The table below lists 20 crystals of space group P-62m with their elastic constant C13 and Young's modulus, all of them calculated with PET-OMat-S in UPET.

| crystal | C13 (GPa) | Young's modulus (GPa) |
|---|---|---|
| Mn3Ni3AsP2 | 102.8 | 149 |
| Ti3Ni3SiGe2 | 126.9 | 199 |
| Ba2NaLiP2 | 21.9 | 33 |
| PdWGe | 163.8 | 193 |
| Ti3Co3Si2Ge | 134.1 | 222 |
| Ba2NaLiBi2 | 16.1 | 30 |
| CuRhAs | 122.6 | 43 |
| MgCuP | 55.8 | 124 |
| TiWGe | 141.0 | 190 |
| Ba2NaLiAs2 | 19.9 | 37 |
| Ti3Mo3SiGe2 | 118.8 | 193 |
| TiNbSi | 119.2 | 229 |
| Zr6GaTe2 | 77.3 | 122 |
| Ba2NaLiSb2 | 18.2 | 33 |
| Pd6Si2Ge | 153.4 | 102 |
| AlRuW | 184.9 | 161 |
| CuPdP | 125.3 | 43 |
| NbWSi | 160.4 | 284 |
| HfTiSi | 104.6 | 189 |
| ZrRuC | 161.2 | 332 |

ZrRuC comes out with the highest Young's modulus in the table, 332 GPa, while Ba2NaLiBi2 has the lowest, 30 GPa. Looking across the table, a higher Young's modulus tends to come with a higher elastic constant C13. An exception is Ti3Mo3SiGe2: its Young's modulus is higher than that of Pd6Si2Ge (193 GPa against 102 GPa), yet its elastic constant C13 is lower (118.8 GPa against 153.4 GPa). The mean Young's modulus is 33 GPa for the 4 crystals that contain sodium and 173 GPa for all the rest.